Table of effective electron mass, minimum optical phonon frequency and c-axis lattice thermal conductivity at 300 K for crystals that contain tellurium

Below are 10 crystals that contain tellurium, each with its effective electron mass, minimum optical phonon frequency and c-axis lattice thermal conductivity at 300 K as calculated with r2SCAN in the unnamed plane-wave code.

| crystal | electron mass (mₑ) | min. optical phonon at Γ (cm⁻¹) | c-axis lattice thermal conductivity at 300 K (W/(m K)) |
|---|---|---|---|
| MgCd5Te4Se2 (P3m1) | 0.123 | 19 | 3 |
| MgCd4Te3Se2 (R3m) | 0.110 | 22 | 3 |
| Zn2Cd3Te5 (R3m) | 0.098 | 22 | 3 |
| Zn2Cd2Te3Se (P3m1) | 0.110 | 24 | 2 |
| Mg2ZnCdTe4 (P3m1) | 0.149 | 26 | 4 |
| Zn3CdTe2Se2 (P3m1) | 0.110 | 28 | 4 |
| CdAg2SiTe4 (I-42m) | 0.089 | 28 | 1 |
| Zn5Te4Se (R3m) | 0.143 | 32 | 9 |
| Mg2Zn2CdTe5 (I-4m2) | 0.151 | 34 | 4 |
| Zn3Te2S (P3m1) | 0.161 | 40 | 8 |

- Crystals with a higher c-axis lattice thermal conductivity at 300 K mostly have a larger effective electron mass too.
- Compare Zn2Cd3Te5 and Zn2Cd2Te3Se. The c-axis lattice thermal conductivity at 300 K of Zn2Cd3Te5 is higher, 3 W/(m K) against 2 W/(m K), but its effective electron mass is smaller: 0.098 mₑ against 0.110 mₑ.
- Of the crystals here, 7 contain zinc. The effective electron mass averages 0.132 mₑ among them and 0.107 mₑ among the rest.
- The effective electron mass ranges from 0.089 mₑ for CdAg2SiTe4 up to 0.161 mₑ for Zn3Te2S.